The band gap and formation energy shown here for 7 crystals of space group P-1 are calculated values. VASP was used, with rVV10 as the method.

| crystal | band gap (eV) | formation energy (eV/atom) |
|---|---|---|
| SiH22C16Br6N2F2 | 2.0 | −0.3629 |
| H27C17S | 2.6 | −0.1840 |
| TeH27C17 | 1.7 | −0.1514 |
| H16Se2C11 | 1.2 | −0.0770 |
| Te2H16C11 | 0.2 | −0.0429 |
| H6Se4C13 | 1.5 | 0.1752 |
| Te4H6C13 | 1.2 | 0.2675 |

The largest band gap in the table is found for H27C17S (2.6 eV), the smallest for Te2H16C11 (0.2 eV). Band gap and formation energy tend to run in opposite directions: where the band gap is larger, the formation energy is mostly lower. An exception is found for H6Se4C13 and H16Se2C11: the band gap of H6Se4C13 is larger (1.5 eV against 1.2 eV), yet its formation energy is higher (0.1752 eV/atom against −0.0770 eV/atom). The mean band gap is 1.0 eV for the 3 crystals that contain tellurium and 1.8 eV for all others.